Here 6 crystals of three elements are set out with their bulk modulus, band gap, shear modulus and Poisson's ratio. None of these figures is measured: each was computed with rev-vdW-DF2 in VASP 6.6.1.

```
crystal,structure,bulk modulus (GPa),band gap (eV),shear modulus (GPa),Poisson's ratio
Al5BN6,P-62m,103.38,2.216,46.74,0.3036
Sn2TeSe,P4/mmm,45.92,0.000,27.85,0.2478
HfSeS,R3m,38.65,0.192,19.74,0.2818
Bi2Te2S,R-3m,31.73,0.174,19.57,0.2442
GaInS2,C2/m,30.08,0.932,18.10,0.2494
Al3InSe4,Cm,28.55,1.118,17.05,0.2510
```

No crystal in the table exceeds the band gap of Al5BN6, which is 2.216 eV, and none falls below that of Sn2TeSe, which is 0.000 eV. As a general tendency, where the band gap is larger, the Poisson's ratio is higher too. Compare Bi2Te2S with Sn2TeSe. The band gap of Bi2Te2S is larger (0.174 eV against 0.000 eV), while its Poisson's ratio is lower (0.2442 against 0.2478).